Calculated density and volume per atom for a set of crystals with the fluorite structure

I calculated the density and volume per atom of 9 crystals with the fluorite structure with PBE in VASP. The results are in the table. Unlike the other columns, the mean atomic mass follows directly from the formula.

| crystal | density (g/cm³) | volume per atom (Å³) | mean atomic mass (u) |
|---|---|---|---|
| IrF2 | 9.34 | 13.7 | 77 |
| SnSe2 | 5.62 | 27.3 | 92 |
| FeCo2 | 7.28 | 13.2 | 58 |
| AgBi2 | 9.80 | 29.7 | 175 |
| CrO2 | 5.34 | 8.7 | 28 |
| CuRh2 | 9.69 | 15.4 | 90 |
| CaRe2 | 11.26 | 20.3 | 137 |
| GaB2 | 4.58 | 11.0 | 30 |
| CdO2 | 6.16 | 13.0 | 48 |

The volume per atom is largest for AgBi2 (29.7 Å³) and smallest for CrO2 (8.7 Å³). Crystals with a higher mean atomic mass mostly have a larger volume per atom as well, though not without exceptions. Compare CaRe2 with SnSe2: mean atomic mass 137 u against 92 u, volume per atom 20.3 Å³ against 27.3 Å³. The mean atomic mass of CaRe2 is higher, and still its volume per atom is smaller.